# Comparing mean nearest-neighbour distance, density of states near the Fermi level and work function across films that contain nickel

The table below lists the mean nearest-neighbour distance, density of states near the Fermi level and work function of 10 films that contain nickel, and every value in it was calculated with PBEsol in VASP.

```
crystal	crystal structure	film	mean nearest-neighbour distance (Å)	DOS within 0.2 eV of the Fermi level (states/eV per atom)	work function (eV)
MnNi2Sb(110)	Heusler	8.4 Å	2.4967	0.64	4.5
Ni3Ag2Sn2(001)	C2/m	5.0 Å	2.4951	0.88	4.5
TiNi3(111)	Cu3Au type	6.2 Å	2.4742	0.95	4.9
Al3Ni(11-20)	R-3m	5.6 Å	2.4692	0.47	4.3
FeCoNi(0001)	–	12 Å, Fe at the surface	2.4454	1.45	5.3
Ni3Pd2(001)	–	9 Å, Pd at the surface	2.4452	1.53	5.2
Fe3CoNiPt(110)	P4mm	7.5 Å	2.4139	0.96	4.9
Al3Ni2(0001)	–	10 Å, Al at the surface	2.4030	0.26	4.1
Fe3Ni(010)	Cmmm	7.8 Å	2.4011	0.99	4.9
NiSiGe(110)	half-Heusler	7.8 Å	2.3544	0.28	4.7
```

- As a rule of thumb for this table, a higher density of states near the Fermi level mostly comes with a larger work function, even if not every pair of crystals follows it.
- The comparison of MnNi2Sb(110) with NiSiGe(110) goes against the trend. Although MnNi2Sb(110) has the higher density of states near the Fermi level of the two, 0.64 states/eV per atom rather than 0.28 states/eV per atom, its work function is smaller: 4.5 eV against 4.7 eV.
- Averaged over the 3 crystals that contain iron, the work function is 5.0 eV. For all the other crystals, the average is 4.6 eV.
- Of all the crystals listed, FeCoNi(0001) has the largest work function (5.3 eV) and Al3Ni2(0001) the smallest (4.1 eV).